Table of elastic constant C11, mean nearest-neighbour distance and longitudinal speed of sound for crystals that contain titanium

For 6 crystals that contain titanium, the elastic constant C11, mean nearest-neighbour distance and longitudinal speed of sound given here were calculated with SevenNet-0, using SevenNet 0.13.0.

```
crystal	structure	C11 (GPa)	mean nearest-neighbour distance (Å)	longitudinal speed of sound (km/s)
HfTiIr6	Fm-3m	350.54	2.78	4.37
NaLaTi2O6	P4/mmm	302.07	2.10	7.61
TiPtGe	half-Heusler	161.20	2.59	4.17
La2TiPbO6	R-3	194.49	2.13	4.63
TiNbMoN3	P3m1	337.79	2.14	6.11
TiMoC	P3m1	330.86	2.10	6.94
```

Although their mean nearest-neighbour distances are close (2.13 Å for La2TiPbO6, 2.14 Å for TiNbMoN3), the longitudinal speeds of sound of La2TiPbO6 and TiNbMoN3 differ clearly: 4.63 km/s against 6.11 km/s. In general, the longitudinal speed of sound tends to be lower where the mean nearest-neighbour distance is larger, though not in every case. For HfTiIr6 (mean nearest-neighbour distance 2.78 Å, longitudinal speed of sound 4.37 km/s) and TiPtGe (mean nearest-neighbour distance 2.59 Å, longitudinal speed of sound 4.17 km/s), the tendency fails: the larger mean nearest-neighbour distance belongs to HfTiIr6, yet its longitudinal speed of sound is higher.